## Results for crystals that contain germanium: volume per atom, density and formation energy

The table below lists the volume per atom, density and formation energy of 11 crystals that contain germanium, calculated with SevenNet-l3i5 in SevenNet.

<table>
<tr><th>crystal</th><th>structure</th><th>volume per atom (Å³)</th><th>density (g/cm³)</th><th>formation energy (eV/atom)</th></tr>
<tr><td>SiGeO4</td><td>C2/m</td><td>8.826</td><td>5.165</td><td>-2.086</td></tr>
<tr><td>Si3Ge3N8</td><td>R-3m</td><td>9.302</td><td>5.281</td><td>-0.498</td></tr>
<tr><td>CaNi2Ge2</td><td>I4/mmm</td><td>16.788</td><td>5.989</td><td>-0.555</td></tr>
<tr><td>Mg4SiGe2SnO12</td><td>P1</td><td>11.430</td><td>4.222</td><td>-2.082</td></tr>
<tr><td>Si2GeSnO8</td><td>I-4m2</td><td>10.276</td><td>5.057</td><td>-1.927</td></tr>
<tr><td>SiGe2SnPb8</td><td>I4/mmm</td><td>31.648</td><td>8.525</td><td>0.166</td></tr>
<tr><td>Ge3Sn</td><td>P6_3mc</td><td>26.443</td><td>5.284</td><td>0.027</td></tr>
<tr><td>GeSe2O6</td><td>P2_1/c</td><td>14.034</td><td>4.293</td><td>-1.006</td></tr>
<tr><td>Cu2Ge</td><td>antifluorite</td><td>15.365</td><td>7.195</td><td>0.139</td></tr>
<tr><td>GeSn4C3</td><td>P-43m</td><td>19.007</td><td>6.372</td><td>0.711</td></tr>
<tr><td>Si3Ge4C</td><td>P3m1</td><td>19.382</td><td>4.142</td><td>0.324</td></tr>
</table>

As a tendency, a higher formation energy went with a larger volume per atom in this table. An exception to this was found in Si3Ge3N8 compared with Mg4SiGe2SnO12: -0.498 eV/atom against -2.082 eV/atom for the formation energy, which is higher for Si3Ge3N8, but 9.302 Å³ against 11.430 Å³ for the volume per atom, which is smaller for Si3Ge3N8. Averaged over the 4 crystals that contain oxygen, the formation energy was -1.775 eV/atom. For the remaining crystals the mean was 0.045 eV/atom.